### Calculated values of maximum zone-centre phonon frequency without LO shift, elastic constant C33, Debye temperature and elastic constant C12 for crystals of space group P4/mmm

Calculations with CHGNet 0.3.0 in the chgnet package yield the maximum zone-centre phonon frequency without LO shift, elastic constant C33, Debye temperature and elastic constant C12 for 14 crystals of space group P4/mmm. These values make up the table.

| crystal | max. phonon at Γ, no LO shift (cm⁻¹) | C33 (GPa) | elastic Debye temperature (K) | C12 (GPa) |
|---|---|---|---|---|
| TiAg2MoO6 | 734 | 290 | 457.70 | 101.6 |
| Sr2HfMnO6 | 646 | 292 | 463.52 | 74.2 |
| Ba2NbFeO6 | 644 | 176 | 438.55 | 90.4 |
| La2TiNiO6 | 636 | 262 | 412.90 | 101.9 |
| Sr2TiMnO6 | 592 | 245 | 543.39 | 95.1 |
| BaCaMn2O6 | 396 | 169 | 311.94 | 47.9 |
| SrTiAl2O6 | 907 | 389 | 693.13 | 122.5 |
| Re2MoO9 | 607 | 472 | 546.39 | 53.0 |
| La2ScFeO6 | 802 | 288 | 471.95 | 144.5 |
| Sr3Zr2HfO9 | 784 | 299 | 466.95 | 93.2 |
| Sr3HfSn2O9 | 755 | 291 | 459.76 | 88.8 |
| Sr2MnSnO6 | 611 | 224 | 470.49 | 78.8 |
| SrTiFe2O6 | 723 | 322 | 563.29 | 146.9 |
| MoTeO6 | 913 | 453 | 614.94 | 186.7 |

Of all crystals in the table, MoTeO6 has the highest maximum zone-centre phonon frequency without LO shift, at 913 cm⁻¹. The lowest maximum zone-centre phonon frequency without LO shift belongs to BaCaMn2O6, at 396 cm⁻¹. Crystals with a higher maximum zone-centre phonon frequency without LO shift tend to have a higher elastic constant C12 as well. The tendency does not hold for Sr2HfMnO6 and Sr2TiMnO6. Although the maximum zone-centre phonon frequency without LO shift is higher for Sr2HfMnO6, at 646 cm⁻¹ compared with 592 cm⁻¹, its elastic constant C12 of 74.2 GPa is lower than the 95.1 GPa of Sr2TiMnO6.